Below are distance to the site's neighbours and substitution energy of 8 chlorine-doped crystals that contain sulfur, all computed with r2SCAN+D3(BJ)-ATM using the unnamed plane-wave code.

| crystal | crystal structure | defect | mean distance to neighbours (Å) | substitution energy (eV) |
|---|---|---|---|---|
| Zn5Cd2Se2S5 | R3m | Cl-doped, cell of 42 atoms | 2.65 | 1.2 |
| CuAsS | Pnma | Cl-doped, cell of 24 atoms | 2.53 | 0.4 |
| PdS | P4_2/m | Cl-doped, cell of 32 atoms | 2.43 | 0.4 |
| Cd3SeS2 | P3m1 | Cl-doped, cell of 24 atoms | 2.77 | 0.7 |
| ZrHf2S6 | P-3m1 | Cl-doped, cell of 36 atoms | 2.68 | -0.2 |
| ZrSeS | P3m1 | Cl-doped, cell of 27 atoms | 2.71 | -0.7 |
| ZrMoS4 | P-6m2 | Cl-doped, −1.6% biaxial strain in the (0001) plane, cell of 24 atoms | 2.61 | -0.9 |
| PtTeS | P-3m1 | Cl-doped, cell of 24 atoms | 2.64 | -0.4 |

Of all entries, Cl-doped Cd3SeS2 has the largest distance to the site's neighbours, at 2.77 Å, and Cl-doped PdS the smallest, at 2.43 Å. In this set, the substitution energy does not follow the distance to the site's neighbours in any clear way. With almost equal distances to the site's neighbours of 2.65 Å and 2.64 Å, Cl-doped Zn5Cd2Se2S5 and Cl-doped PtTeS still differ clearly in substitution energy: 1.2 eV against -0.4 eV. These defects carry no charge, and their energies assume atoms exchanged with the pure elements.